Calculated density of states near the Fermi level and work function of films that contain germanium

Here we collect 6 films that contain germanium together with their density of states near the Fermi level and work function. Every value was calculated with PBE, using SIESTA 5.4.2. The crystal structures used here had been relaxed beforehand with PBEsol.

```
crystal        crystal structure    film  DOS within 0.2 eV of the Fermi level (states/eV per atom)  work function (eV)
Ti2SiGe(010)               P-6m2   7.0 Å                                                       1.06                 3.1
TiSiGe(100)                 Fdd2   7.3 Å                                                       0.78                 3.8
CaMn2Ge2(100)             I4/mmm   7.9 Å                                                       0.59                 3.6
MgScGe2(010)                Amm2   8.1 Å                                                       0.55                 3.7
Pt4SiGe(100)                C2/m  13.3 Å                                                       0.26                 4.8
GeP3(10-11)                 R-3m  15.4 Å                                                       0.21                 4.3
```

As a rule of thumb, a larger work function goes with a lower density of states near the Fermi level in this table, with some exceptions. TiSiGe(100) and CaMn2Ge2(100) go against the tendency. Although the work function of TiSiGe(100) is larger (3.8 eV versus 3.6 eV), its density of states near the Fermi level is higher than that of CaMn2Ge2(100) (0.78 states/eV per atom versus 0.59 states/eV per atom).